### Computed minimum direct gaps, crystals of space group Pm

I used GPAW 26.7.0 with PBEsol+D3(BJ) to calculate the minimum direct gaps of the 9 crystals of space group Pm in this table. I did not relax the structures with the method used for these numbers. They were relaxed with PBEsol first. Unlike the other columns, the mean atomic mass follows directly from the formula.

```
crystal,minimum direct gap (eV),mean atomic mass (u)
Al2InSbN4,1.31,43
Al2Ga2As3P,1.30,56
In6AsP5,0.36,77
Al2GaInN4,1.84,37
Al4SbAs2P,0.62,51
Al4SeS3,1.82,35
Al3InP4,1.66,40
Al3GaAs3P,1.28,51
Al3InAs3P,1.20,56
```

I get the largest minimum direct gap for Al2GaInN4, at 1.84 eV, and the smallest minimum direct gap for In6AsP5, at 0.36 eV. As a rule in this table, a higher mean atomic mass goes together with a smaller minimum direct gap.

Al2Ga2As3P and Al4SbAs2P go against this. Al2Ga2As3P has the higher mean atomic mass of the two, 56 u compared with 51 u, but its minimum direct gap, 1.30 eV, is larger than the 0.62 eV of Al4SbAs2P. Among the entries, 5 crystals contain arsenic. Their mean minimum direct gap is 0.95 eV, while the others average 1.66 eV.